Table of defect formation energy and maximum shift of a host atom for hydrogen interstitials

Listed here are 9 hydrogen interstitials with their defect formation energy and maximum shift of a host atom. These are calculated values, obtained with PBE+D3(BJ) in GPAW, not measurements.

| crystal | crystal structure | defect | defect formation energy (eV) | max. shift of a host atom (Å) |
|---|---|---|---|---|
| Ga4TeSeS2 | P3m1 | H interstitial, cell of 33 atoms | 1.69 | 0.7 |
| Ga4Se3S | P3m1 | H interstitial, +2% biaxial strain in the (0001) plane, cell of 33 atoms | 1.37 | 0.5 |
| InSe | P-6m2 | H interstitial, −2% biaxial strain in the (0001) plane, cell of 33 atoms | 1.49 | 0.5 |
| Ga8Se7S | P3m1 | H interstitial, cell of 49 atoms | 1.53 | 0.5 |
| HfSnSe4 | P-3m1 | H interstitial, cell of 25 atoms | 0.63 | 0.4 |
| HfTiSe4 | P-3m1 | H interstitial, cell of 25 atoms | 0.61 | 0.2 |
| TiMoS4 | P-6m2 | H interstitial, cell of 25 atoms | −0.01 | 0.1 |
| NbSe2 | P6_3/mmc | H interstitial, cell of 25 atoms | −0.69 | 0.1 |
| Mo4Se7S | P3m1 | H interstitial, cell of 37 atoms | 1.04 | 0.1 |

As a rule, crystals with a higher defect formation energy also have a larger maximum shift of a host atom, though the tendency is not strict. One exception is the H interstitial in Mo4Se7S. Its defect formation energy is higher than that of the H interstitial in HfTiSe4 (1.04 eV against 0.61 eV), yet its maximum shift of a host atom is smaller (0.1 Å against 0.2 Å). The defect formation energy ranges from −0.69 eV for the H interstitial in NbSe2 to 1.69 eV for the H interstitial in Ga4TeSeS2. All defects considered here carry no charge. Their energies refer to atoms exchanged with the pure elements.